Summary of computed elastic constant C44, Poisson's ratio, mean nearest-neighbour distance and elastic constant C11 for elemental crystals

Calculations with r2SCAN+D3(BJ), carried out in GPAW, gave the elastic constant C44, Poisson's ratio, mean nearest-neighbour distance and elastic constant C11 of 7 elemental crystals shown in the table.

| crystal | structure | C44 (GPa) | Poisson's ratio | mean nearest-neighbour distance (Å) | C11 (GPa) |
|---|---|---|---|---|---|
| As | R-3m | 43 | 0.2065 | 2.5134 | 146.3 |
| Te | P3_121 | 33 | 0.2162 | 2.8426 | 31.7 |
| Cd | hcp | 16 | 0.3100 | 2.9612 | 138.5 |
| Tl | hcp | 9 | 0.4330 | 3.3782 | 37.0 |
| Na | bcc | 7 | 0.3345 | 3.6108 | 9.2 |
| Ca | fcc | 18 | 0.2764 | 3.9066 | 23.9 |
| Sr | fcc | 11 | 0.3022 | 4.2764 | 15.4 |

- With 4.2764 Å, Sr showed the largest mean nearest-neighbour distance of all entries. At the other end, the mean nearest-neighbour distance of As was 2.5134 Å.
- The mean nearest-neighbour distance tended to be smaller where the elastic constant C11 was higher, with some exceptions.
- For Cd and Te, the relation was reversed: Cd had the higher elastic constant C11 (138.5 GPa, compared with 31.7 GPa), yet its mean nearest-neighbour distance (2.9612 Å) was larger than that of Te (2.8426 Å).